# Crystals that contain cadmium: calculated mean nearest-neighbour distance and density

We calculated the mean nearest-neighbour distance and density for 11 crystals that contain cadmium and collected the results in the table below. The method was r2SCAN+D4, and the program was VASP. We did not calculate the mean atomic mass. It came straight from the formula of each crystal.

| crystal | structure | mean nearest-neighbour distance (Å) | mean atomic mass (u) | density (g/cm³) |
|---|---|---|---|---|
| CdH2O2 | P3m1 | 1.22 | 29.28 | 4.726 |
| CdO | zinc blende | 2.20 | 64.20 | 6.508 |
| CdHg4S5 | I-4m2 | 2.55 | 107.51 | 6.939 |
| CdHg4Se5 | I-4m2 | 2.66 | 130.96 | 7.449 |
| CdHg3Te3S | Pmm2 | 2.70 | 141.13 | 7.203 |
| MgCdTe2 | P-4m2 | 2.80 | 97.98 | 4.773 |
| CaCdBr4 | P2/m | 2.82 | 78.68 | 4.212 |
| CdHg4Te5 | I-4m2 | 2.83 | 155.28 | 7.351 |
| CdSe | NiAs type | 2.85 | 95.69 | 6.892 |
| KCdSb | P4/nmm | 3.17 | 91.09 | 4.776 |
| CsCdSb | P4/nmm | 3.25 | 122.36 | 5.565 |

The highest density in the table belonged to CdHg4Se5, with 7.449 g/cm³, and the lowest to CaCdBr4, with 4.212 g/cm³. When we sorted the crystals by density, the mean atomic mass mostly rose along with it: where the density was higher, the mean atomic mass was usually higher too. The trend did not hold for every pair. CdO had the higher density (6.508 g/cm³ against 4.773 g/cm³), yet its mean atomic mass (64.20 u) was lower than that of MgCdTe2 (97.98 u). We found that MgCdTe2 had both the heavier atoms and the lower density. The extra room its atoms took up accounted for this: the volume per atom was 34.086 Å³, compared with 16.383 Å³ for CdO. Dividing mean atomic mass by volume per atom gives density, so the volume difference decided the result. We then looked at a series in which one element moved down its group while the rest stayed the same: CdHg4S5 6.939 g/cm³, CdHg4Se5 7.449 g/cm³, CdHg4Te5 7.351 g/cm³. Here the density went up at some steps and down at others.